## In-plane Young's modulus and mean nearest-neighbour distance for single layers: calculated values

The table below lists in-plane Young's modulus and mean nearest-neighbour distance for 7 single layers, all calculated with PET-MAD-S 1.6 in UPET.

```
crystal   in-plane Young's modulus (N/m)  mean nearest-neighbour distance (Å)
GeSnTe4                               24                                2.865
CaSnI2F2                              54                                2.707
TaSeS                                 77                                2.514
NaGaSeS                               19                                2.611
SnSe2                                 57                                2.717
GaAuSeS                               10                                2.446
AlGa5Se6                              73                                2.448
```

For these crystals, the mean nearest-neighbour distance does not follow the in-plane Young's modulus in any consistent way.